This table covers 15 antimony-doped crystals. It gives their maximum atomic spin moment, gap between filled and empty levels, distance to the site's neighbours and change in volume per atom, calculated with PBEsol. The program was VASP 6.6.1.

| crystal | crystal structure | defect | max. spin moment of an atom (μB) | gap between filled and empty levels (eV) | mean distance to neighbours (Å) | change in volume (%) |
|---|---|---|---|---|---|---|
| Sr2SiCN4 | C2/m | Sb-doped, cell of 32 atoms | 0.2 | 0.21 | 1.910 | 0.11 |
| CaPbF4 | R-3m | Sb-doped, −1% biaxial strain in the (0001) plane, cell of 24 atoms | 0.3 | 0.06 | 2.499 | 0.26 |
| ZrMn2SnO6 | R3 | Sb-doped, cell of 40 atoms | 4.3 | 0.00 | 2.171 | 0.51 |
| Zr2HfTiO8 | I-4 | Sb-doped, cell of 48 atoms | 0.2 | 0.05 | 2.026 | 1.07 |
| Si2SnN4 | Pm | Sb-doped, cell of 28 atoms | 0.3 | 0.00 | 2.038 | 1.51 |
| MgZn4BeSe6 | P3m1 | Sb-doped, cell of 36 atoms | 0.2 | 0.00 | 2.816 | 2.00 |
| Zn3CdS4 | P-43m | Sb-doped, cell of 32 atoms | 0.2 | 0.00 | 2.682 | 2.06 |
| SiO2 | P2_1 | Sb-doped, cell of 36 atoms | 0.2 | 0.64 | 1.976 | 2.21 |
| La3CuGeSe7 | P6_3 | Sb-doped, cell of 24 atoms | 0.2 | 0.00 | 2.503 | 2.24 |
| AlAgS2 | I-42d | Sb-doped, cell of 32 atoms | 0.2 | 0.11 | 2.637 | 2.30 |
| SiC | Cm | Sb-doped, cell of 32 atoms | 0.1 | 0.12 | 2.182 | 2.47 |
| HfSiC2 | P3m1 | Sb-doped, cell of 32 atoms | 0.1 | 0.00 | 2.149 | 2.63 |
| In2Si2O7 | C2/m | Sb-doped, cell of 33 atoms | 0.2 | 0.00 | 1.963 | 2.69 |
| Zn4CdSe4S | R3m | Sb-doped, cell of 30 atoms | 0.2 | 0.16 | 2.802 | 2.77 |
| Na3Ca2LiI2N2 | Fmmm | Sb-doped, cell of 30 atoms | 0.2 | 0.14 | 2.156 | 3.47 |

No consistent relation between the distance to the site's neighbours and the gap between filled and empty levels appears in this set. The distance to the site's neighbours is almost equal for Sb-doped SiO2 (1.976 Å) and Sb-doped In2Si2O7 (1.963 Å). The gap between filled and empty levels is not: 0.64 eV against 0.00 eV.